This table lists the minimum direct gaps of 7 crystals that contain phosphorus, as calculated with TASK in VASP. Before these calculations, all structures were relaxed with r2SCAN. The column for mean atomic mass is derived from the formula alone.

```
crystal     structure  minimum direct gap (eV)  mean atomic mass (u)
B4AsP3            R3m                     3.12                    26
Ga4AsP3           R3m                     2.19                    56
AlGa3As2P2        R3m                     2.12                    56
Al3As2P         I-4m2                     2.83                    44
Al4AsP3           R3m                     3.22                    34
AlGa4P5         I-4m2                     2.35                    46
In4AsP3           R3m                     1.30                    78
```

With 3.22 eV, Al4AsP3 has the largest minimum direct gap listed, while In4AsP3 has the smallest at 1.30 eV. Where the mean atomic mass is higher, the minimum direct gap tends to be smaller. Not every pair follows this. For Al4AsP3, the mean atomic mass is higher than for B4AsP3 (34 u against 26 u), but the minimum direct gap is larger (3.22 eV against 3.12 eV).